Mean nearest-neighbour distance and density of crystals that contain tungsten

Calculations with PET-OMAD-S, carried out in UPET, yielded the mean nearest-neighbour distance and density of the 14 crystals that contain tungsten shown in the table. No calculation is involved in the mean atomic mass, which is given by the formula of each crystal.

| crystal | structure | mean atomic mass (u) | mean nearest-neighbour distance (Å) | density (g/cm³) |
|---|---|---|---|---|
| TaW | Cmmm | 182.39 | 2.7755 | 18.32 |
| TiTaW2 | P-3m1 | 149.12 | 2.7023 | 15.36 |
| W2Si3 | I4/mmm | 90.39 | 2.5853 | 11.00 |
| Zr3Ru2WSi3 | Amm2 | 82.66 | 2.5658 | 8.68 |
| VW3Si8 | P2/m | 68.93 | 2.5582 | 8.69 |
| PdWGe | P4/nmm | 120.96 | 2.5517 | 12.78 |
| Ti2WSi5Ge | C2 | 54.74 | 2.5242 | 6.56 |
| WSnSe5 | I4mm | 99.63 | 2.4458 | 3.67 |
| HfWS4 | Imma | 81.76 | 2.4394 | 7.17 |
| TaNbWC3 | P3m1 | 82.29 | 2.1957 | 12.72 |
| TaW5CN5 | P3m1 | 98.52 | 2.1206 | 15.71 |
| WMoO5 | Cmmm | 51.40 | 1.8621 | 4.88 |
| WMoO6 | Cmm2 | 46.97 | 1.7798 | 5.59 |
| CrWO6 | P4cc | 41.48 | 1.7206 | 5.41 |

Values of mean nearest-neighbour distance extend from 1.7206 Å, calculated for CrWO6, up to 2.7755 Å, calculated for TaW. A general tendency is observed for the mean atomic mass and the mean nearest-neighbour distance to rise together. An exception is formed by TaW5CN5 and VW3Si8: TaW5CN5 has the higher mean atomic mass (98.52 u against 68.93 u), yet its mean nearest-neighbour distance is smaller (2.1206 Å against 2.5582 Å).